### Results for crystals that contain sulfur: band gaps

Calculations with HSE06 in PySCF 2.15.1 provided the band gaps of 10 crystals that contain sulfur, which are listed in the table below. All calculations start from structures relaxed beforehand with r2SCAN. The mean atomic mass requires no calculation, since it is determined by the formula alone.

<table>
<tr><th>crystal</th><th>structure</th><th>band gap (eV)</th><th>mean atomic mass (u)</th></tr>
<tr><td>Cd4Te2SeS</td><td>Pm</td><td>0.71</td><td>101.98</td></tr>
<tr><td>Cd4Te2SeS</td><td>Pmm2</td><td>1.03</td><td>101.98</td></tr>
<tr><td>Au2S</td><td>Pn-3m</td><td>2.46</td><td>142.00</td></tr>
<tr><td>Ca3ZnS4</td><td>Pm-3m</td><td>0.33</td><td>39.23</td></tr>
<tr><td>ZnHgTeS</td><td>P3m1</td><td>0.00</td><td>106.41</td></tr>
<tr><td>Ba2Au2CS</td><td>P-6m2</td><td>0.00</td><td>118.78</td></tr>
<tr><td>Cd2SeS</td><td>P6_3mc</td><td>1.38</td><td>83.96</td></tr>
<tr><td>TiS2</td><td>I-42d</td><td>2.27</td><td>37.33</td></tr>
<tr><td>CdS</td><td>wurtzite</td><td>1.87</td><td>72.23</td></tr>
<tr><td>Cd2HgTe2S</td><td>Imm2</td><td>0.66</td><td>118.78</td></tr>
</table>

Of the crystals in the table, 4 contain tellurium. Their mean band gap is 0.60 eV, against 1.39 eV for the others. The band gap and the mean atomic mass show no clear relation in this table.